Calculated values of band gap, ionisation energy and electron affinity for 9 films with (100) faces follow. Method: PBE, program: SIESTA 5.4.2. The calculations used structures previously relaxed with r2SCAN.

| crystal | crystal structure | film | band gap (eV) | ionisation energy (eV) | electron affinity (eV) |
|---|---|---|---|---|---|
| CuSbS2(100) | Pnma | 6.0 Å | 0.271 | 5.021 | 4.8 |
| YSc4N5(100) | C2/m | 18.8 Å | 0.289 | 3.446 | 3.2 |
| Rb2SiI5Br(100) | I4mm | 15.8 Å | 0.421 | 5.385 | 5.0 |
| Cs2S3(100) | Cmc2_1 | 15.1 Å | 1.505 | 3.831 | 2.3 |
| ZnHg2TeS2(100) | Imm2 | 6.4 Å | 1.559 | 5.525 | 4.0 |
| In3AsP2(100) | Imm2 | 4.2 Å | 1.833 | 5.173 | 3.3 |
| LaTaSiGeO8(100) | I-4m2 | 6.9 Å | 2.905 | 6.962 | 4.1 |
| LaScAl2O6(100) | Imm2 | 8.0 Å | 3.059 | 6.070 | 3.0 |
| KHF2(100) | I4/mcm | 5.5 Å | 7.468 | 8.257 | 0.8 |

The ionisation energy and the band gap tend to increase together across the table. CuSbS2(100) and YSc4N5(100) go against this: CuSbS2(100) has the higher ionisation energy (5.021 eV against 3.446 eV), yet its band gap is smaller, 0.271 eV against 0.289 eV. The band gap is largest for KHF2(100) at 7.468 eV and smallest for CuSbS2(100) at 0.271 eV.